## Summary of minimum direct gap and ionisation energy for films that contain arsenic

For 10 films that contain arsenic, the minimum direct gap and ionisation energy were calculated with r2SCAN, using VASP. The results are given in the table below.

<table>
<tr><th>crystal</th><th>crystal structure</th><th>film</th><th>minimum direct gap (eV)</th><th>ionisation energy (eV)</th></tr>
<tr><td>SrAgAs(11-20)</td><td>P6_3/mmc</td><td>6.7 Å</td><td>0.146</td><td>4.08</td></tr>
<tr><td>Ga3In2SbAs4(100)</td><td>I-4m2</td><td>8.4 Å</td><td>0.825</td><td>4.68</td></tr>
<tr><td>CdGeAs2(110)</td><td>I-42d</td><td>12.6 Å</td><td>0.981</td><td>5.23</td></tr>
<tr><td>Al4GaSb4As(010)</td><td>Cm</td><td>8.7 Å</td><td>1.100</td><td>5.14</td></tr>
<tr><td>In3Sb2As(100)</td><td>I-4m2</td><td>4.5 Å</td><td>1.124</td><td>5.00</td></tr>
<tr><td>Si3As3N(0001)</td><td>P6_3/m</td><td>5.7 Å</td><td>1.251</td><td>5.56</td></tr>
<tr><td>ZnSnAs2(110)</td><td>I-42d</td><td>4.1 Å</td><td>1.471</td><td>5.34</td></tr>
<tr><td>MgSiAs2(110)</td><td>I-42d</td><td>4.2 Å</td><td>1.518</td><td>5.64</td></tr>
<tr><td>Al2GaAs2P(11-20)</td><td>P3m1</td><td>7.9 Å</td><td>1.750</td><td>5.61</td></tr>
<tr><td>PbSbAsO6(11-20)</td><td>P312</td><td>7.8 Å</td><td>3.085</td><td>7.49</td></tr>
</table>

The minimum direct gap and the ionisation energy mostly move in the same direction. A crystal with a larger minimum direct gap usually also has a higher ionisation energy. Comparing In3Sb2As(100) with CdGeAs2(110) shows an exception. The minimum direct gap of In3Sb2As(100) is larger (1.124 eV against 0.981 eV), while its ionisation energy is lower (5.00 eV against 5.23 eV). At the upper end of the minimum direct gap values is PbSbAsO6(11-20), with 3.085 eV. At the lower end is SrAgAs(11-20), with 0.146 eV.